This table collects calculated band gap and effective electron mass for 12 crystals of space group P-1, obtained with r2SCAN as implemented in GPAW. No calculation is needed for the mean atomic mass, which is determined by the formula.

```
crystal,mean atomic mass (u),band gap (eV),electron mass (mₑ)
BaGe2O5,45.3,2.9,0.3
HfSi2GeO8,36.3,3.5,0.5
Ba4ZrHf3S12,78.0,1.5,0.3
Zn2PHO5,27.0,4.0,0.4
Si2GeSnO8,31.3,3.4,0.3
Sr2CrN3,44.9,0.9,1.5
HfSiGePbO8,51.2,1.8,0.4
RbIn2AgBr8,88.5,1.3,0.4
Rb4GeO4,53.2,3.2,0.4
MgGe2O5,31.2,3.4,0.3
Rb4SiO4,48.2,3.2,0.5
ZnH2SO5,19.9,5.2,0.5
```

Crystals with a larger band gap mostly have a lower mean atomic mass. This does not hold for Rb4GeO4 and Sr2CrN3. The band gap of Rb4GeO4 is larger (3.2 eV against 0.9 eV), while its mean atomic mass is higher (53.2 u against 44.9 u). Among these crystals, the largest band gap belongs to ZnH2SO5, at 5.2 eV, and the smallest to Sr2CrN3, at 0.9 eV.